## Calculated maximum shift of a host atom and outward shift of the neighbours of silicon vacancies

The table below lists the maximum shift of a host atom and outward shift of the neighbours of 10 silicon vacancies, calculated with MACE-MPA-0 in MACE 0.3.16.

\begin{tabular}{lrrrr}
\hline
crystal & crystal structure & defect & max. shift of a host atom (Å) & mean outward shift of neighbours (Å) \\
\hline
SiGe & Pmma & Si vacancy, cell of 31 atoms & 0.369 & -0.286 \\
ZrWSi & P-62m & Si vacancy (next to 3 W and 6 Zr), cell of 26 atoms & 0.073 & -0.003 \\
CoSi2 & fluorite & Si vacancy, cell of 23 atoms & 0.049 & 0.049 \\
Si3GeO8 & C2/m & Si vacancy (site 1 of 2), cell of 35 atoms & 0.145 & 0.106 \\
SiO2 & P4\_2/mnm & Si vacancy, cell of 23 atoms & 0.148 & 0.114 \\
Si3N4 & P6\_3/m & Si vacancy, cell of 27 atoms & 0.159 & 0.117 \\
Si2Ge & Cm & Si vacancy (site 3 of 8), cell of 23 atoms & 0.727 & 0.181 \\
Si2GeN4 & I-42d & Si vacancy, cell of 27 atoms & 0.725 & 0.186 \\
Si2GeSn3N8 & Pm & Si vacancy (site 1 of 2), cell of 27 atoms & 1.117 & 0.491 \\
Mg2SiO4 & spinel & Si vacancy, cell of 27 atoms & 0.748 & 0.704 \\
\hline
\end{tabular}

There is a general tendency for the outward shift of the neighbours to be larger in crystals with a larger maximum shift of a host atom. The tendency does not hold for the Si vacancy in SiGe and the Si vacancy in Si3GeO8: with 0.369 Å the maximum shift of a host atom of the Si vacancy in SiGe is larger than the 0.145 Å of the Si vacancy in Si3GeO8, while the outward shift of the neighbours of the Si vacancy in SiGe, -0.286 Å, is smaller than that of the Si vacancy in Si3GeO8, 0.106 Å. The 5 crystals that contain germanium have a mean maximum shift of a host atom of 0.617 Å, compared with 0.235 Å for the remaining ones.